Below are 7 crystals of space group R32 with their density and degree of spin polarisation near the Fermi level. All values were calculated with PBEsol using VASP.

```
crystal    density (g/cm³)  degree of spin polarisation (%)
VAlO3                  4.5                            99.99
SrTiFe2O6              5.5                            71.47
CaZrFe2O6              5.5                            66.53
LaScFe2O6              6.1                            71.19
SrLaFe2O6              6.5                            51.50
V2Ga3As3               6.9                            27.10
BaLaFe2O6              7.0                            45.80
```

The degree of spin polarisation near the Fermi level and the density mostly move in opposite directions, so a higher degree of spin polarisation near the Fermi level usually means a lower density. Not every pair fits. The degree of spin polarisation near the Fermi level of LaScFe2O6 is higher than that of CaZrFe2O6 (71.19 % against 66.53 %), and still the density of LaScFe2O6 is higher (6.1 g/cm³ against 5.5 g/cm³). The mean density is 6.5 g/cm³ across the 3 crystals that contain lanthanum, compared with 5.6 g/cm³ across the others. The density ranges from 4.5 g/cm³ for VAlO3 up to 7.0 g/cm³ for BaLaFe2O6.